Minimum optical phonon frequency and volume per atom of crystals of three elements

The table below lists the minimum optical phonon frequency and volume per atom of 8 crystals of three elements, calculated with MACE-MPA-0 in MACE. The column for the mean atomic mass is taken from the formula rather than from the calculations.

```json
[
  {"crystal": "YHF (half-Heusler)", "min. optical phonon at Γ (cm⁻¹)": 173.7, "volume per atom (Å³)": 13.70, "mean atomic mass (u)": 36.3},
  {"crystal": "Ge3Pb2C5 (C2)", "min. optical phonon at Γ (cm⁻¹)": 86.2, "volume per atom (Å³)": 14.28, "mean atomic mass (u)": 69.2},
  {"crystal": "Ta2NbAl6 (C222)", "min. optical phonon at Γ (cm⁻¹)": -65.8, "volume per atom (Å³)": 16.69, "mean atomic mass (u)": 68.5},
  {"crystal": "LaMnFe (Imma)", "min. optical phonon at Γ (cm⁻¹)": 58.6, "volume per atom (Å³)": 17.81, "mean atomic mass (u)": 83.2},
  {"crystal": "KAgO (half-Heusler)", "min. optical phonon at Γ (cm⁻¹)": 93.5, "volume per atom (Å³)": 19.41, "mean atomic mass (u)": 54.3},
  {"crystal": "AlTlP2 (R3m)", "min. optical phonon at Γ (cm⁻¹)": 64.3, "volume per atom (Å³)": 23.95, "mean atomic mass (u)": 73.3},
  {"crystal": "NaYSe2 (R-3m)", "min. optical phonon at Γ (cm⁻¹)": 115.3, "volume per atom (Å³)": 26.28, "mean atomic mass (u)": 67.5},
  {"crystal": "AlIn2Sb3 (Imm2)", "min. optical phonon at Γ (cm⁻¹)": 46.9, "volume per atom (Å³)": 33.83, "mean atomic mass (u)": 103.7}
]
```

Crystals with a higher minimum optical phonon frequency mostly have a lower mean atomic mass. LaMnFe does not fit this tendency. Its minimum optical phonon frequency is higher than that of Ta2NbAl6 (58.6 cm⁻¹ against −65.8 cm⁻¹), yet its mean atomic mass is higher (83.2 u against 68.5 u). Splitting the table helps here: 3 crystals contain aluminium, with a mean minimum optical phonon frequency of 15.1 cm⁻¹, against 105.5 cm⁻¹ for the others. Keep in mind that the table lists imaginary frequencies as negative values, and that a structure with an imaginary frequency is not stable in this form.